The table below lists the minimum direct gaps of 6 crystals that contain scandium, calculated with r2SCAN in VASP 6.6.1. All structures were relaxed with rVV10 before these calculations were carried out. No calculation is needed for the mean atomic mass, which is fixed by the formula of each crystal.

| crystal | minimum direct gap (eV) | mean atomic mass (u) |
|---|---|---|
| ScGe2SbTe5 (P3m1) | 0.42 | 106 |
| Sc2Ge2Te5 (P-3m1) | 0.83 | 97 |
| ScGe2SbSe5 (P3m1) | 0.78 | 79 |
| Sc3GeSbSe7 (P3m1) | 1.16 | 74 |
| ScGe2SbS5 (P3m1) | 0.97 | 52 |
| Sc2Ge2O5 (P-3m1) | 1.22 | 35 |

A higher mean atomic mass mostly goes together with a smaller minimum direct gap in this table. An exception is found for Sc2Ge2Te5 and ScGe2SbSe5: Sc2Ge2Te5 has the higher mean atomic mass of the two (97 u against 79 u), yet its minimum direct gap is larger (0.83 eV against 0.78 eV). A steady decrease in minimum direct gap is seen when one element is replaced by the next one down its group: ScGe2SbS5 0.97 eV, ScGe2SbSe5 0.78 eV, ScGe2SbTe5 0.42 eV. The largest minimum direct gap in the table is found for Sc2Ge2O5 (1.22 eV), and the smallest minimum direct gap for ScGe2SbTe5 (0.42 eV).